### Volume per atom and Fermi velocity of crystals of space group Pmm2

For 8 crystals of space group Pmm2, the volume per atom and Fermi velocity were calculated with vdW-DF-cx, using SIESTA. The results are gathered in the table below.

```
crystal  volume per atom (Å³)  mean Fermi velocity (×10⁵ m/s)
CrMoN2                    9.0                             3.6
TiNbN2                   10.2                             2.8
ZrVSiGe                  16.2                             3.1
NbSiSnC                  17.0                             3.4
Ta3Zn                    17.0                             3.0
HfSiSnC                  18.3                             3.4
Hf3Zn                    19.7                             2.2
SiSnPbC                  22.6                             8.7
```

Among the crystals in the table, SiSnPbC has the highest Fermi velocity (8.7 ×10⁵ m/s), and Hf3Zn has the lowest Fermi velocity (2.2 ×10⁵ m/s). Knowing the volume per atom of a crystal here tells us little about its Fermi velocity. The 3 crystals that contain tin have a mean Fermi velocity of 5.2 ×10⁵ m/s, while the others average 2.9 ×10⁵ m/s.